### Calculated values of volume per atom and lattice parameter c: crystals of space group Pnnm

For each of the 10 crystals of space group Pnnm below, the volume per atom and lattice parameter c were calculated with r2SCAN+D3(BJ)-ATM, using the unnamed plane-wave code.

| crystal | volume per atom (Å³) | c (Å) |
|---|---|---|
| Cs2O | 32.09 | 4.289 |
| SrCl2 | 32.01 | 4.462 |
| La4Te3N2 | 29.89 | 4.205 |
| GaTeCl | 29.09 | 4.096 |
| CaCl2 | 27.51 | 4.132 |
| La4Se3N2 | 25.77 | 4.118 |
| InS | 24.02 | 3.955 |
| La4S3N2 | 23.43 | 4.087 |
| MgCl2 | 21.32 | 3.688 |
| La4N2O3 | 17.38 | 3.704 |

Where the lattice parameter c is larger, the volume per atom is usually larger too, although the relation is not strict. SrCl2 does not follow this pattern: its lattice parameter c is larger than that of Cs2O (4.462 Å against 4.289 Å), yet its volume per atom is smaller (32.01 Å³ against 32.09 Å³).